Below are 9 crystals of space group R3m. Their volumes per atom were computed at the PET-MAD-S 1.6 level with UPET 0.3.1. One column is not a calculated result. The mean atomic mass follows from the formula of each crystal.

| crystal | mean atomic mass (u) | volume per atom (Å³) |
|---|---|---|
| TiVCN | 31.2 | 9.3 |
| Mg2AsCl | 39.7 | 26.4 |
| ScZnInO4 | 41.3 | 12.6 |
| B4Sb2PN | 41.5 | 13.5 |
| AlGa3P4 | 45.0 | 20.3 |
| ZnGeP2 | 50.0 | 20.1 |
| Mg2AsBr | 50.9 | 28.7 |
| Mg2AsI | 62.6 | 31.9 |
| TlAuP2 | 115.8 | 23.9 |

The largest volume per atom in the table belongs to Mg2AsI, at 31.9 Å³. The smallest belongs to TiVCN, at 9.3 Å³. The volume per atom and the mean atomic mass go roughly hand in hand here. A larger volume per atom generally comes with a higher mean atomic mass. An exception to the trend: Mg2AsCl has a larger volume per atom than ZnGeP2 (26.4 Å³ against 20.1 Å³), but a lower mean atomic mass (39.7 u against 50.0 u). Of the crystals in the table, 3 contain magnesium. Their average volume per atom is 29.0 Å³. For the remaining crystals the average is 16.6 Å³.